Crystals that contain gallium compared by density and volume per atom

The rows hold 11 crystals that contain gallium. Their density and volume per atom are calculated values, obtained with PBE in VASP. The mean atomic mass is not a calculated result. It follows from the formula.

```
crystal	structure	density (g/cm³)	mean atomic mass (u)	volume per atom (Å³)
Ga2BAs3	Cmc2_1	5.210	62.5	19.9
GaIn2As3	P6_3mc	5.207	87.4	27.9
GaTl2	P4_2/nmc	8.879	159.5	29.8
Ga2Ge2O3	I2_13	3.481	47.5	22.7
Ga3InP4	P-4m2	4.191	56.0	22.2
Ga2GeSeS4	I-42m	3.802	52.4	22.9
GaP2	P6/mmm	4.167	43.9	17.5
GaB3Sb4	I-42m	5.852	73.6	20.9
Al2GaP3	P31m	2.879	36.1	20.8
Ga3N4	I4/mmm	5.830	37.9	10.8
Al2Ga3As5	C2	4.465	63.8	23.7
```

Sort the rows by mean atomic mass, and the volume per atom mostly rises along with it. Compare Ga2BAs3 with Ga2Ge2O3. The mean atomic mass is 62.5 u for Ga2BAs3 and 47.5 u for Ga2Ge2O3. The volume per atom is 19.9 Å³ and 22.7 Å³. So Ga2BAs3 has the higher mean atomic mass and yet the smaller volume per atom. No crystal in the table exceeds GaTl2 in volume per atom, at 29.8 Å³. None falls below Ga3N4, at 10.8 Å³.